### Films with (11-20) faces that contain carbon: computed surface energy, density of states near the Fermi level and work function

This table holds 9 films with (11-20) faces that contain carbon. Its columns give the surface energy, density of states near the Fermi level and work function. All values came from PBE calculations in the unnamed code.

\begin{tabular}{lrrrrr}
\hline
crystal & crystal structure & film & surface energy (J/m²) & DOS within 0.2 eV of the Fermi level (states/eV per atom) & work function (eV) \\
\hline
Si3Ge2SnC2(11-20) & P3m1 & 5.5 Å & 0.8 & 0.5 & 4.71 \\
MoSiC2(11-20) & P3m1 & 7.8 Å & 1.9 & 0.5 & 4.56 \\
WSiC2(11-20) & P6\_3mc & 7.8 Å & 1.9 & 0.3 & 4.63 \\
WSi3C4(11-20) & P3m1 & 7.8 Å & 2.3 & 0.3 & 4.79 \\
Ti2AlC(11-20) & P6\_3/mmc & 4.6 Å & 2.4 & 0.8 & 3.74 \\
Ti3NbAl2C2(11-20) & P3m1 & 4.6 Å & 2.5 & 0.8 & 3.73 \\
TiNb3C2N2(11-20) & P-6m2 & 6.1 Å & 2.8 & 0.5 & 3.97 \\
Ta6C2N(11-20) & P312 & 10.8 Å & 3.5 & 0.6 & 3.65 \\
HfTaC2(11-20) & R-3m & 4.8 Å & 3.6 & 0.5 & 3.85 \\
\hline
\end{tabular}

The highest surface energy belonged to HfTaC2(11-20). It came to 3.6 J/m². The lowest belonged to Si3Ge2SnC2(11-20), at 0.8 J/m². We saw a tendency in the table. Where the surface energy was higher, the work function was mostly smaller.

An exception appeared with TiNb3C2N2(11-20). Its surface energy of 2.8 J/m² exceeded the 2.4 J/m² of Ti2AlC(11-20). Its work function of 3.97 eV was nonetheless larger than that of Ti2AlC(11-20), which was 3.74 eV. The 4 crystals that contain silicon had a mean surface energy of 1.7 J/m². The others averaged 3.0 J/m².